A table of band gaps for crystals of space group Pm that contain silicon

The values in the following table, the band gaps of 15 crystals of space group Pm that contain silicon, were obtained from PBEsol calculations in GPAW with local orbitals. The mean atomic mass listed here follows from the formula and is not an outcome of the calculations.

```
crystal,band gap (eV),mean atomic mass (u)
HfSi4GeN8,2.655,34.0
Si7Ge3SnC5,0.000,37.1
Hf3Si2GeN8,1.901,55.5
Hf2SiSnO8,2.568,52.6
PdPt2IrSi4,0.000,100.1
SiGe2SnO8,1.502,35.0
SiGePbC,0.000,80.0
SiGe2Sn3N8,0.856,45.8
Si5GeN8,3.868,23.2
ZrHfTiPdSi4,0.000,67.0
ZrTi2PdSi4,0.000,50.7
HfSiGeSnO8,1.758,43.8
ZrHf2PdSi4,0.000,83.4
SnGeSiC,0.000,57.9
Si3Ge2SnN8,2.551,32.9
```

The band gap and the mean atomic mass largely run against each other: a larger band gap usually comes with a lower mean atomic mass. One exception is Hf3Si2GeN8, which has a larger band gap than Si7Ge3SnC5 (1.901 eV against 0.000 eV) but a higher mean atomic mass (55.5 u against 37.1 u). The mean band gap is 2.366 eV for the 5 crystals that contain nitrogen and 0.583 eV for those that do not.